### Table of defect formation energy and density of states near the Fermi level for point defects in crystals that contain carbon

The table contains 8 point defects in crystals that contain carbon. For each crystal it shows the defect formation energy and density of states near the Fermi level, calculated with PBE in CP2K 2026.2.

| crystal | crystal structure | defect | defect formation energy (eV) | DOS within 0.4 eV of the Fermi level (states/eV per atom) |
|---|---|---|---|---|
| TaVC2 | R-3m | V vacancy, cell of 27 atoms | 4.5 | 0.4 |
| TaC | rock salt | Ta vacancy, cell of 31 atoms | 4.4 | 0.3 |
| Ta4C3 | R3m | Ta vacancy (site 1 of 4), cell of 27 atoms | 3.6 | 0.4 |
| Hf4C3N | Pm-3m | C-on-N antisite, cell of 32 atoms | 1.8 | 0.2 |
| TaSiC2 | P6_3mc | Ta-on-Si antisite, cell of 32 atoms | 0.0 | 0.3 |
| Ta6C2N | P312 | N interstitial, cell of 28 atoms | -0.8 | 0.4 |
| Ba3C | P6_3/mcm | H interstitial, cell of 25 atoms | -0.8 | 0.8 |
| LaC2 | I4/mmm | O interstitial, cell of 25 atoms | -2.5 | 0.2 |

The V vacancy in TaVC2 has the highest defect formation energy, 4.5 eV. The O interstitial in LaC2 has the lowest, -2.5 eV. The defect formation energy does not follow the density of states near the Fermi level in any clear way for these crystals. The defects are neutral, and their energies are for atoms exchanged with the pure elements.